Below are surface energy and mean nearest-neighbour distance of 8 films with (111) faces. All values were calculated with PET-MAD-S 1.6 in UPET 0.3.1.

| crystal | crystal structure | film | surface energy (J/m²) | mean nearest-neighbour distance (Å) |
|---|---|---|---|---|
| Mg3Sc(111) | Cu3Au type | 7.8 Å | 0.9 | 3.15 |
| BaCl2(111) | fluorite | 8.4 Å | 0.2 | 3.15 |
| Ag3Au(111) | Cu3Au type | 9.4 Å | 0.9 | 2.90 |
| ZnAl3(111) | Cu3Au type | 11.6 Å | 0.9 | 2.81 |
| Ta(111) | bcc | 4.8 Å | 3.0 | 2.59 |
| Li2Se(111) | antifluorite | 3.4 Å | 0.3 | 2.54 |
| FeIr3(111) | Cu3Au type | 4.3 Å | 2.5 | 2.47 |
| Ag2O(111) | Pn-3m | 5.4 Å | 0.7 | 2.06 |

Surface energy spans from 0.2 J/m² for BaCl2(111) to 3.0 J/m² for Ta(111). Sorting by mean nearest-neighbour distance gives no clear trend in surface energy.